# Volume per atom, Debye temperature and minimum optical phonon frequency for a set of crystals that contain tin

For 11 crystals that contain tin, the volume per atom, Debye temperature and minimum optical phonon frequency were calculated with SevenNet-0, using SevenNet, and are given in the following table.

| crystal | volume per atom (Å³) | elastic Debye temperature (K) | min. optical phonon at Γ (cm⁻¹) |
|---|---|---|---|
| Ba3ZrSn2O9 (P4/mmm) | 14.9 | 480.1 | 69.7 |
| CeSnO4 (C2/c) | 13.4 | 422.2 | 103.0 |
| SiGeSn2O8 (Cmm2) | 10.7 | 627.7 | 137.8 |
| SiSn (Imm2) | 27.3 | 216.1 | 57.0 |
| Al2Ga2SnO8 (C2/m) | 11.3 | 554.0 | 103.6 |
| Ba2RuSnO6 (P4/mmm) | 14.2 | 432.8 | 81.9 |
| NiAu2Pd3Sn2 (Pmm2) | 16.9 | 107.7 | 20.1 |
| Zn2CdSnO4 (Pm) | 14.3 | 254.7 | 57.7 |
| GaCuSn2O6 (R3) | 11.8 | 401.1 | 93.6 |
| Mg5Sn2O7 (C2/m) | 12.9 | 422.7 | -72.9 |
| Cu3Ag9Sn4 (Pm) | 18.2 | 143.1 | 27.0 |

With respect to the Debye temperature, the extremes are SiGeSn2O8 at 627.7 K and NiAu2Pd3Sn2 at 107.7 K. Crystals with a larger volume per atom tend to have a lower Debye temperature. The tendency does not hold for Ba3ZrSn2O9 and GaCuSn2O6. With a volume per atom of 14.9 Å³, Ba3ZrSn2O9 exceeds GaCuSn2O6 (11.8 Å³), but the Debye temperature of Ba3ZrSn2O9, 480.1 K, is higher than that of GaCuSn2O6, 401.1 K. A further exception is SiSn, whose volume per atom of 27.3 Å³ is larger than the 16.9 Å³ of NiAu2Pd3Sn2, while its Debye temperature of 216.1 K is higher than that of NiAu2Pd3Sn2 (107.7 K). A mean Debye temperature of 449.4 K is found for the 8 crystals that contain oxygen, and one of 155.6 K for the rest.

Imaginary phonon frequencies are listed as negative values in the table. Where such a value occurs, the structure is unstable in this form.